The table below lists the bulk modulus, Young's modulus and transverse speed of sound of 11 elemental crystals, all calculated with optB88-vdW in CP2K.

| crystal | bulk modulus (GPa) | Young's modulus (GPa) | transverse speed of sound (km/s) |
|---|---|---|---|
| W (bcc) | 303 | 379.71 | 2.8 |
| Ir (fcc) | 352 | 550.97 | 3.2 |
| Ta (bcc) | 197 | 176.62 | 2.0 |
| Nb (bcc) | 172 | 48.72 | 1.4 |
| Sn (P6_3/mmc) | 33 | 50.74 | 2.0 |
| Si (P6_3/mmc) | 88 | 158.21 | 5.4 |
| Ge (P6_3/mmc) | 55 | 98.22 | 2.9 |
| Mo (bcc) | 262 | 301.07 | 3.4 |
| Ru (fcc) | 309 | 460.29 | 3.9 |
| Au (fcc) | 147 | 52.67 | 1.0 |
| Te (P3_121) | 25 | 37.59 | 1.6 |

There is a general tendency for the transverse speed of sound to be higher where the Young's modulus is higher, with some exceptions. The trend breaks for W relative to Si, where a higher Young's modulus (379.71 GPa rather than 158.21 GPa) comes with a transverse speed of sound that is lower, namely 2.8 km/s rather than 5.4 km/s. Looking at the transverse speed of sound, the extremes are Si at 5.4 km/s and Au at 1.0 km/s.